# Computed longitudinal speed of sound, Poisson's ratio and bulk modulus for crystals of space group Fmm2

This table collects calculated longitudinal speed of sound, Poisson's ratio and bulk modulus for 13 crystals of space group Fmm2, obtained with PBEsol in the unnamed plane-wave code.

```
crystal       longitudinal speed of sound (km/s)  Poisson's ratio  bulk modulus (GPa)
Si3Ge4SnC8                                   8.7            0.188              191.11
AlB3As2P2                                    8.1            0.200              126.55
TiTa3Si2                                     5.8            0.241              208.38
BaCuGe3                                      4.3            0.243               70.13
Si3Sn                                        5.8            0.282               69.25
Ge3Sn                                        4.2            0.285               53.69
Ta3MoSi2                                     5.5            0.291              232.69
Zn2AlAgSe2S2                                 4.7            0.338               69.85
Mg2ZnHgTe2S2                                 3.8            0.345               48.02
CdCu2SnSe2S2                                 4.3            0.348               68.36
ZnCu2PbSe2S2                                 4.0            0.354               67.21
Ga2Ag2TeSe3                                  3.7            0.358               55.91
TiZnCu2Se2S2                                 4.6            0.398               79.57
```

Of all entries, TiZnCu2Se2S2 has the highest Poisson's ratio (0.398) and Si3Ge4SnC8 the lowest Poisson's ratio (0.188). As a tendency, the longitudinal speed of sound and the Poisson's ratio move in opposite directions. TiZnCu2Se2S2 and Mg2ZnHgTe2S2 are one exception to this tendency: TiZnCu2Se2S2 has the higher longitudinal speed of sound (4.6 km/s against 3.8 km/s), yet its Poisson's ratio is higher (0.398 against 0.345).

The calculations say nothing about whether each crystal can actually be made. Several of them are hypothetical.